# Calculated work function and density of states near the Fermi level of films that contain tantalum

We calculated work function and density of states near the Fermi level for 8 films that contain tantalum with vdW-DF-cx. VASP 6.6.1 was used for all runs. The results are listed below. Structures were taken from an earlier relaxation with PBE.

| crystal | crystal structure | film | work function (eV) | DOS within 0.2 eV of the Fermi level (states/eV per atom) |
|---|---|---|---|---|
| TaW2MoSi8(100) | – | 9 Å, Ta at the surface | 4.28 | 0.531 |
| TaNb2C3(001) | Immm | 4.8 Å | 4.14 | 0.651 |
| TaGe2(0001) | P6_222 | 6.8 Å | 4.49 | 0.663 |
| TaNbAsP(010) | Imm2 | 5.1 Å | 4.58 | 0.973 |
| TiTa2Mo3(100) | – | 10 Å, Ti at the surface | 3.78 | 1.247 |
| TaMo(100) | – | 10 Å, Ta at the surface | 4.06 | 1.274 |
| Ta2NbMo3(100) | – | 10 Å, Nb at the surface | 3.94 | 1.329 |
| TiTa(010) | Cmmm | 9.3 Å | 4.76 | 1.918 |

We find no clear trend of the density of states near the Fermi level with the work function in this set.